**Calculated density of states near the Fermi level and maximum atomic spin moment for crystals that contain cobalt**

In this example, GPAW and PBE were used to calculate the density of states near the Fermi level and maximum atomic spin moment for 8 crystals that contain cobalt, and the results are collected in the table below. Before these calculations, the crystal structures had been relaxed with PBEsol.

| crystal | structure | DOS within 0.2 eV of the Fermi level (states/eV per atom) | max. spin moment of an atom (μB) |
|---|---|---|---|
| Co3Sn2Se2 | R-3m | 0.5 | 0.3 |
| MnCo2Ge | Heusler | 0.3 | 2.9 |
| CdCoO3 | P4/mmm | 0.6 | 1.6 |
| Al2Co3Ni | Amm2 | 0.9 | 1.6 |
| MnCo2NiB2 | Cm | 1.0 | 1.9 |
| CoAg | R-3m | 1.0 | 1.8 |
| Co2Ni2SiGe | P3m1 | 0.8 | 0.0 |
| TiAl3CoW | Amm2 | 0.6 | 0.5 |

If we average separately, the 3 crystals that contain nickel reach a mean density of states near the Fermi level of 0.9 states/eV per atom, and the rest reach 0.6 states/eV per atom. A first guess might be that maximum atomic spin moment and density of states near the Fermi level go together, but in this table they show no clear relation.